**Density of states near the Fermi level and work function of films that contain niobium**

All values of density of states near the Fermi level and work function in this table come from PW91 calculations performed with VASP 6.6.1 on 14 films that contain niobium. Structural relaxation had been carried out separately with PBEsol, prior to the calculations reported here.

| crystal | crystal structure | film | DOS within 0.2 eV of the Fermi level (states/eV per atom) | work function (eV) |
|---|---|---|---|---|
| TiNbGe2(010) | Cmmm | 4.7 Å | 0.692 | 3.784 |
| ZrNbN2(11-20) | P-6m2 | 9.1 Å | 0.554 | 3.811 |
| TiNbCu2(100) | P2/m | 9.6 Å | 1.105 | 3.822 |
| Nb2CN(11-20) | P3m1 | 9.8 Å | 0.570 | 3.848 |
| TaNbC2(11-20) | P-6m2 | 4.5 Å | 0.640 | 3.945 |
| NbSi2(0001) | P6_222 | 8.8 Å | 0.770 | 4.012 |
| TiNbGe4(110) | F222 | 8.6 Å | 0.679 | 4.110 |
| NbN(11-20) | WC type | 10.3 Å | 0.456 | 4.112 |
| TiNbSi4(110) | F222 | 8.3 Å | 0.476 | 4.231 |
| NbIrSi(001) | Pnma | 10.9 Å | 0.698 | 4.318 |
| TiTa3Nb2(010) | – | 14 Å, Ti at the surface | 1.520 | 4.555 |
| TaNb(010) | – | 14 Å, Nb at the surface | 1.294 | 4.650 |
| Nb2GaRh(110) | Pmmm | 11.6 Å | 0.733 | 4.686 |
| Ta2NbC3(10-11) | P-62m | 10.0 Å | 0.380 | 4.756 |

Comparing the work function with the density of states near the Fermi level across the table reveals no systematic trend. With 1.520 states/eV per atom, TiTa3Nb2(010) shows the highest density of states near the Fermi level in the table, while the lowest density of states near the Fermi level, 0.380 states/eV per atom, belongs to Ta2NbC3(10-11). Despite nearly equal work function (3.811 eV for ZrNbN2(11-20), 3.822 eV for TiNbCu2(100)), these two crystals differ clearly in density of states near the Fermi level (0.554 states/eV per atom and 1.105 states/eV per atom).